Calculated band gaps for crystals that contain caesium

The table gives band gaps for 11 crystals that contain caesium, calculated with PW91 in Quantum ESPRESSO. Structures come from an earlier relaxation with PBEsol. Mean atomic masses come from the formulas, not from the calculations.

| crystal | mean atomic mass (u) | band gap (eV) |
|---|---|---|
| CsCSN (Pnma) | 48 | 4.259 |
| CsKPtF6 (F-43m) | 53 | 2.760 |
| Cs2SnCl6 (Fm-3m) | 66 | 2.646 |
| CsRbCl2 (P-3m1) | 72 | 5.067 |
| Cs2SnPbBr3Cl3 (Pmmm) | 94 | 0.944 |
| Cs2SnBr6 (Fm-3m) | 96 | 1.308 |
| CsRbSI3Br3 (R3m) | 97 | 0.759 |
| Cs4SnTeS3 (Imm2) | 97 | 1.872 |
| Cs4SnTeS3 (Cc) | 97 | 1.726 |
| Cs4SnTeS3 (R3m) | 97 | 1.890 |
| Cs2SnI6 (Fm-3m) | 127 | 0.000 |

The largest band gap is that of CsRbCl2, at 5.067 eV, and the smallest is that of Cs2SnI6, at 0.000 eV. Mean atomic mass and band gap tend to move in opposite directions in this table. The tendency fails for Cs4SnTeS3 (R3m) and Cs2SnPbBr3Cl3: mean atomic mass 97 u against 94 u, band gap 1.890 eV against 0.944 eV. The crystal with the higher mean atomic mass, Cs4SnTeS3 (R3m), has the larger band gap. The band gap falls at every step of Cs2SnCl6 2.646 eV, Cs2SnBr6 1.308 eV, Cs2SnI6 0.000 eV, where a single element is replaced by the next one down its group. Mean band gap: 1.484 eV for the 7 crystals that contain tin, 3.211 eV for the others.